Calculations with PBE in the unnamed code give the outward shift of the neighbours, maximum gap near the Fermi level and maximum shift of a host atom of 8 oxygen vacancies in crystals that contain oxygen, collected in the table below.

```
crystal   crystal structure                                      defect  mean outward shift of neighbours (Å)  max. gap near the Fermi level (eV)  max. shift of a host atom (Å)
NbPO5                P4/nmm   O vacancy (next to 1 P), cell of 27 atoms                                 -0.26                                2.50                           0.26
K2TaNbO6             P4/mmm  O vacancy (next to 2 Nb), cell of 39 atoms                                  0.21                                2.02                           0.21
LaAgO2             P6_3/mmc                 O vacancy, cell of 31 atoms                                 -0.40                                1.66                           0.40
CaGe2O5                 P-1   O vacancy (site 2 of 5), cell of 31 atoms                                 -0.02                                2.02                           0.26
Cu2O                  Pn-3m                 O vacancy, cell of 23 atoms                                 -0.32                                0.91                           0.32
WO3                  P4/nmm   O vacancy (next to 2 W), cell of 31 atoms                                  0.21                                1.20                           0.42
SiO2                 Pna2_1   O vacancy (site 1 of 2), cell of 23 atoms                                 -0.30                                5.46                           0.68
ZnCr2O4            I4_1/amd                 O vacancy, cell of 27 atoms                                 -0.12                                0.83                           0.37
```

Looking at maximum gap near the Fermi level alone, the O vacancy in SiO2 leads with 5.46 eV, and the O vacancy in ZnCr2O4 trails with 0.83 eV. Knowing the maximum shift of a host atom of a crystal here says little about its maximum gap near the Fermi level.